Crystals of space group Pn-3m that contain oxygen: density and lattice parameter a

This table holds calculated density and lattice parameter a for 9 crystals of space group Pn-3m that contain oxygen. The method was LDA, and the program VASP 6.6.1.

```
crystal  density (g/cm³)   a (Å)
Hg2O               10.59  5.0769
Cu2O3               6.05  4.5813
Bi2O3               9.43  5.4742
In2O                6.63  4.9730
Cu2O                6.50  4.1816
Ag2O3               7.28  4.9375
Li2O                1.46  4.0794
Li2O3               2.52  4.3375
Ag2O                7.71  4.6395
```

The highest density in the table is that of Hg2O, at 10.59 g/cm³, and the lowest is that of Li2O, at 1.46 g/cm³. In general, the density is higher where the lattice parameter a is larger. In2O and Ag2O do not follow the tendency. The lattice parameter a is 4.9730 Å for In2O and 4.6395 Å for Ag2O, so larger for In2O, while the density of In2O (6.63 g/cm³) is lower than that of Ag2O (7.71 g/cm³). LDA usually gives volumes slightly smaller than measured, and so densities slightly too high.